**Table of Poisson's ratio, elastic constant C44 and effective hole mass for crystals of space group R3m**

Using r2SCAN+rVV10 as implemented in the unnamed code, the Poisson's ratio, elastic constant C44 and effective hole mass of 8 crystals of space group R3m were calculated. The results are shown below.

```
crystal     Poisson's ratio  C44 (GPa)  hole mass (mₑ)
Mo2TeSeS2             0.229      15.08           0.981
AlGaSbAs              0.251      33.86           0.151
MoTeS                 0.233      15.61           0.947
ZrTiSn2O6             0.341      32.76           0.726
ZrTiSnPbO6            0.344      31.45           0.760
BN                    0.217       6.67           0.926
Sb2Te2S               0.339      22.92           0.603
MoSeS                 0.227      15.06           0.817
```

At 33.86 GPa, the elastic constant C44 of AlGaSbAs is the highest listed here. The lowest value, 6.67 GPa, is that of BN. As a rule, though with some exceptions, the crystals with the higher elastic constants C44 also have the higher Poisson's ratios. Not every pair follows the pattern. For AlGaSbAs and ZrTiSnPbO6, the elastic constants C44 are 33.86 GPa and 31.45 GPa, so AlGaSbAs has the higher elastic constant C44, yet the Poisson's ratios are 0.251 and 0.344, and the Poisson's ratio of AlGaSbAs is the lower one. For the 3 crystals in the table that contain molybdenum, the mean elastic constant C44 comes to 15.25 GPa. The remaining crystals have a mean of 25.53 GPa.